Crystals of two elements: Fermi velocity, degree of spin polarisation near the Fermi level, density of states near the Fermi level and net spin moment per atom

For 15 crystals of two elements I ran RPBE calculations in GPAW. The table shows the resulting Fermi velocity, degree of spin polarisation near the Fermi level, density of states near the Fermi level and net spin moment per atom. For the structures I used PBEsol relaxations done in advance, with a different method from the one used here.

| crystal | structure | mean Fermi velocity (×10⁵ m/s) | degree of spin polarisation (%) | DOS within 0.2 eV of the Fermi level (states/eV per atom) | net moment per atom (μB) |
|---|---|---|---|---|---|
| CoCu3 | Pmmm | 3.1 | 62.5 | 0.83 | 0.38 |
| CoCu | NiAs type | 3.2 | 66.8 | 0.99 | 0.75 |
| CoCu | WC type | 3.4 | 65.6 | 0.95 | 0.80 |
| FeCu | P4/mmm | 3.5 | 58.0 | 0.97 | 1.27 |
| FeNi | P4/mmm | 4.8 | 34.9 | 0.61 | 1.61 |
| CoPd | WC type | 3.4 | 73.0 | 0.99 | 1.12 |
| MnSe | NiAs type | 4.0 | 3.0 | 0.71 | 1.97 |
| AlCo3 | Cu3Au type | 1.7 | 79.0 | 1.49 | 0.95 |
| CrB2 | P6/mmm | 2.6 | 58.1 | 0.88 | 0.29 |
| Fe3Sn | Fm-3m | 3.5 | 36.4 | 0.83 | 1.55 |
| FeNi | R-3m | 3.5 | 50.3 | 0.86 | 1.55 |
| CeTe | rock salt | 0.9 | 77.2 | 3.93 | 0.49 |
| FePd | P4/mmm | 4.8 | 57.2 | 0.61 | 1.62 |
| CrP2 | P6/mmm | 4.0 | 40.5 | 0.92 | 0.73 |
| Co2Ir | CdI2 type | 3.2 | 18.0 | 1.29 | 1.14 |

The net spin moment per atom and the Fermi velocity follow each other fairly well: a larger net spin moment per atom mostly means a higher Fermi velocity, with some exceptions. It doesn't hold for every pair. For Co2Ir I get a net spin moment per atom of 1.14 μB and a Fermi velocity of 3.2 ×10⁵ m/s, for CrP2 a net spin moment per atom of 0.73 μB and a Fermi velocity of 4.0 ×10⁵ m/s, so Co2Ir has the larger net spin moment per atom but its Fermi velocity is lower.